Crystals that contain cobalt, calculated volume per atom, density and maximum atomic spin moment

The volume per atom, density and maximum atomic spin moment below were calculated for 11 crystals that contain cobalt with PBEsol, using GPAW 26.7.0. The mean atomic mass is not a calculated result. It follows from the formula. Some of these crystals exist only on paper, and calculations like these do not show which can be made.

```
crystal            mean atomic mass (u)  volume per atom (Å³)  density (g/cm³)  max. spin moment of an atom (μB)
CoCu (Fd-3m)                      61.24                 10.95             9.29                             1.635
CdCoO2 (R-3m)                     50.84                 10.93             7.73                             2.530
Co4NiGe (P-6m2)                   61.18                 10.97             9.26                             1.479
InFeCo2 (Heusler)                 72.13                 12.77             9.38                             2.776
V2CoNiSi2 (R3m)                   45.95                 13.13             5.81                             0.487
Fe9CoPd2 (P4/mmm)                 64.53                 12.06             8.89                             2.810
CrCo2Si (Heusler)                 49.49                 10.86             7.57                             1.913
NbMnTlCo (F-43m)                 102.79                 14.80            11.53                             2.054
Co6NiPt (P4/mmm)                  75.92                 11.14            11.31                             1.753
HfVCoSi2 (I-4m2)                  68.91                 14.23             8.04                             0.813
AlFe2Co3 (P-3m1)                  52.58                 11.21             7.79                             2.726
```

Here mean atomic mass says little about maximum atomic spin moment. Maximum atomic spin moment ranges from 0.487 μB for V2CoNiSi2 to 2.810 μB for Fe9CoPd2. The 3 crystals that contain iron have a mean maximum atomic spin moment of 2.771 μB. The others average 1.583 μB.